The table below lists the gap between filled and empty levels and defect formation energy of 14 point defects in crystals that contain gallium. All values were calculated with PBEsol in CP2K.

\begin{tabular}{lrrrr}
\hline
crystal & crystal structure & defect & gap between filled and empty levels (eV) & defect formation energy (eV) \\
\hline
Ga3In2As4P & R3m & As vacancy (site 4 of 4), cell of 29 atoms & 0.00 & 2.71 \\
MgAlGaSe4 & I-4 & Se-on-Mg antisite, cell of 35 atoms & 1.20 & 3.57 \\
AlGaSbAs & R3m & Al-on-Ga antisite, cell of 28 atoms & 0.00 & -0.18 \\
AlGa3In4N8 & P-4 & N vacancy (next to 1 Al, 2 Ga and 1 In), cell of 31 atoms & 0.00 & 2.94 \\
AlGa2N3 & I-4m2 & Ga vacancy, cell of 29 atoms & 0.55 & 7.41 \\
ScGa2InO6 & R3 & Sc-on-In antisite, cell of 40 atoms & 3.04 & -5.19 \\
AlGa3GeO8 & Cm & O vacancy (site 4 of 8), cell of 25 atoms & 2.46 & 3.99 \\
Ga2CS & Cm & C vacancy, +3.6\% biaxial strain in the (10-10) plane, cell of 31 atoms & 0.22 & 0.88 \\
Ga5BAs6 & P3m1 & Li interstitial, cell of 49 atoms & 0.00 & -0.11 \\
GaAlP2 & Pmn2\_1 & P-on-Ga antisite, +1.5\% biaxial strain in the (001) plane, cell of 32 atoms & 0.00 & 2.58 \\
AlGaS3 & C2/m & S interstitial, cell of 31 atoms & 0.69 & 1.49 \\
GaInP2 & R3m & P vacancy (next to 1 Ga and 3 In), cell of 27 atoms & 0.00 & 2.05 \\
ScAl2GaO6 & R3 & Al-on-Ga antisite, cell of 40 atoms & 4.45 & -2.86 \\
GaInAs2 & P3m1 & As vacancy (next to 4 Ga), cell of 31 atoms & 0.00 & 2.64 \\
\hline
\end{tabular}

At the top end, the defect formation energy of the Ga vacancy in AlGa2N3 was 7.41 eV. At the bottom end was the Sc-on-In antisite in ScGa2InO6, with a defect formation energy of -5.19 eV. Within this set of crystals, defect formation energy and gap between filled and empty levels showed no clear connection. Splitting the table into the 3 crystals that contain oxygen and the rest gave a mean defect formation energy of -1.35 eV for the first group and 2.36 eV for the second. Only neutral defects were considered, with energies given relative to exchanging atoms with the pure elements.